## Results for point defects in crystals that contain oxygen: maximum atomic spin moment, change in volume per atom and maximum gap near the Fermi level

For 7 point defects in crystals that contain oxygen, the table gives the maximum atomic spin moment, change in volume per atom and maximum gap near the Fermi level as we calculate them with PBEsol, using the unnamed code.

```
crystal    crystal structure                      defect  max. spin moment of an atom (μB)  change in volume (%)  max. gap near the Fermi level (eV)
Ta2O5                   Pmmn                     2.5% As                               0.4                  1.80                                 0.5
WO3                   P4/nmm  Si-doped, cell of 32 atoms                               0.7                 −3.71                                 0.9
ZnMoO4                  P2/c  Cu-doped, cell of 24 atoms                               0.6                 −0.35                                 1.0
Y2O3                    C2/m  Si-doped, cell of 45 atoms                               0.7                  2.88                                 1.8
ZnSiO3                   R-3  Ag-doped, cell of 40 atoms                               0.4                  1.96                                 2.6
Y2TaNbO8                  C2  Br-doped, cell of 24 atoms                               0.3                  6.02                                 3.0
MgSc2GeO6             P2_1/c   F-doped, cell of 40 atoms                               0.1                  2.15                                 3.3
```

We see change in volume per atom and maximum gap near the Fermi level move together in most rows: a crystal with a larger change in volume per atom usually has a larger maximum gap near the Fermi level. The tendency does not hold for Ta2O5 with 2.5% As and Si-doped WO3. Although Ta2O5 with 2.5% As has the larger change in volume per atom of the two, 1.80 % against −3.71 %, its maximum gap near the Fermi level of 0.5 eV is smaller than the 0.9 eV of Si-doped WO3.